**Crystals that contain iron: net spin moments per atom**

I calculated the net spin moments per atom for 9 crystals that contain iron with LDA, using VASP 6.6.1, and list the results below. The crystal structures were relaxed beforehand with PBE. Note on the table: the mean atomic mass is taken from the formula and is not a calculated quantity.

\begin{tabular}{lrrr}
\hline
crystal & structure & net moment per atom (μB) & mean atomic mass (u) \\
\hline
InFePd6 & P4/mmm & 0.5 & 101.15 \\
FeRuBi2O6 & R3 & 0.4 & 67.09 \\
FeNi3 & Fm-3m & 1.1 & 57.98 \\
MnFeCoNi & P4mm & 2.1 & 57.10 \\
Mn2Fe2Ni & Fmm2 & 1.3 & 56.05 \\
Fe8CN & Fm-3m & 1.5 & 47.28 \\
Fe3Co3P4 & Pmm2 & 0.4 & 46.82 \\
Fe5Ni3B4 & Pm & 0.8 & 41.55 \\
Fe2NiB3 & Cmcm & 0.2 & 33.80 \\
\hline
\end{tabular}

The net spin moment per atom is largest for MnFeCoNi and smallest for Fe2NiB3. I see no clear relation between mean atomic mass and net spin moment per atom in this table. Although the mean atomic mass of MnFeCoNi (57.10 u) is close to that of Mn2Fe2Ni (56.05 u), their values of net spin moment per atom, 2.1 μB and 1.3 μB, are well separated.